Computed values of maximum gap near the Fermi level and maximum atomic spin moment across point defects in crystals that contain oxygen

The table below lists the maximum gap near the Fermi level and maximum atomic spin moment of 13 point defects in crystals that contain oxygen, calculated with PBE+D3(BJ) in CP2K. The geometries were taken from an earlier relaxation carried out with PBE.

| crystal | crystal structure | defect | max. gap near the Fermi level (eV) | max. spin moment of an atom (μB) |
|---|---|---|---|---|
| Si2GeO6 | C2 | 25% Al | 4.12 | 0.27 |
| Sr2CaO3 | P-3m1 | Ca vacancy, −2.4% biaxial strain in the (0001) plane, cell of 23 atoms | 3.40 | 0.30 |
| MgO | P6_3/mmc | Mg vacancy, cell of 31 atoms | 3.31 | 0.41 |
| Mg3Zn2O5 | R-3m | Zn vacancy, cell of 39 atoms | 2.66 | 0.24 |
| LiIO3 | P6_3 | Li-on-I antisite, cell of 30 atoms | 2.16 | 0.22 |
| Si2N2O | Cmc2_1 | Sb-doped, cell of 30 atoms | 2.14 | 0.48 |
| SiGeO4 | C222_1 | Si vacancy, cell of 23 atoms | 2.11 | 0.97 |
| ZnGeO3 | R-3 | 12.5% Ga | 1.99 | 0.09 |
| Al2GaInO6 | R3 | Pb-doped, cell of 40 atoms | 1.39 | 0.41 |
| Zn2Al3InO8 | Cm | Au-doped, cell of 28 atoms | 1.20 | 0.39 |
| GeSnO4 | Cmmm | F interstitial, cell of 25 atoms | 0.90 | 0.76 |
| ZnIn4CdO8 | F-43m | Zn-on-In antisite, cell of 28 atoms | 0.66 | 0.16 |
| ZnO | wurtzite | N-doped, cell of 36 atoms | 0.54 | 0.43 |

No crystal in the table exceeds the maximum atomic spin moment of the Si vacancy in SiGeO4, which is 0.97 μB, and none falls below that of ZnGeO3 with 12.5% Ga, which is 0.09 μB. No clear relation between the maximum gap near the Fermi level and the maximum atomic spin moment can be seen in this table. For Sb-doped Si2N2O and the Si vacancy in SiGeO4, the maximum gap near the Fermi level values of 2.14 eV and 2.11 eV are nearly equal, whereas the maximum atomic spin moment values of 0.48 μB and 0.97 μB are not.